The following table contains calculated values of the transverse speed of sound, estimated Vickers hardness and elastic constant C12 for 9 crystals of two elements. The calculations were performed in SIESTA with PBE.

\begin{tabular}{lrrrr}
\hline
crystal & structure & transverse speed of sound (km/s) & estimated Vickers hardness (GPa) & C12 (GPa) \\
\hline
AlSb & wurtzite & 2.656 & 4 & 32.4 \\
AlSb & zinc blende & 2.688 & 4 & 35.2 \\
GaAs & wurtzite & 2.745 & 6 & 37.4 \\
AlAs & zinc blende & 3.363 & 6 & 48.1 \\
GaP & R-3m & 3.469 & 7 & 35.0 \\
Si3Ge & P3m1 & 4.342 & 9 & 43.2 \\
SnC & zinc blende & 3.540 & 12 & 76.6 \\
BAs & zinc blende & 4.923 & 18 & 56.4 \\
SiC & zinc blende & 7.787 & 29 & 126.5 \\
\hline
\end{tabular}

The elastic constant C12 ranges from 32.4 GPa for AlSb (wurtzite) to 126.5 GPa for SiC. As a rule, though not without exceptions, the crystals with the higher estimated Vickers hardness are also those with the higher elastic constant C12. One exception is GaP, compared with GaAs. Although the estimated Vickers hardness of GaP is higher (7 GPa against 6 GPa), its elastic constant C12 (35.0 GPa) is lower than that of GaAs (37.4 GPa).